Below are 11 crystals that contain tin. The columns give their band gaps. These values come from HSE12 calculations in VASP. The geometry of each crystal was first relaxed with HSE06. The mean atomic mass is a property of the formula. The calculations do not produce it.

```
crystal	mean atomic mass (u)	band gap (eV)
ZnSnAs2 (I-42d)	83.48	0.964
ZnCuAgSnSe4 (P1)	83.92	1.308
ZnSnAsP (P-4)	72.50	1.429
ZnSnAsP (I2_12_12_1)	72.50	1.446
SnO2 (P4_2/nmc)	50.24	3.242
SnO2 (rutile)	50.24	3.435
ZrSn3O8 (I-42m)	47.95	4.058
Zr2TiSnO8 (C222)	39.75	5.471
ZrSnO4 (I-4m2)	45.66	5.516
ZrSnO4 (I4_1/a)	45.66	5.601
Zr3SnO8 (I-42m)	43.36	6.139
```

The band gap mostly falls as the mean atomic mass grows. A few crystals may break this pattern. Compare ZrSnO4 (I4_1/a) with Zr2TiSnO8. The mean atomic mass is higher for ZrSnO4 (I4_1/a), at 45.66 u against 39.75 u. The band gap of ZrSnO4 (I4_1/a), 5.601 eV, is nevertheless larger than that of Zr2TiSnO8, 5.471 eV. Of all crystals here, Zr3SnO8 has the largest band gap. Its value is 6.139 eV. The smallest band gap is that of ZnSnAs2, at 0.964 eV.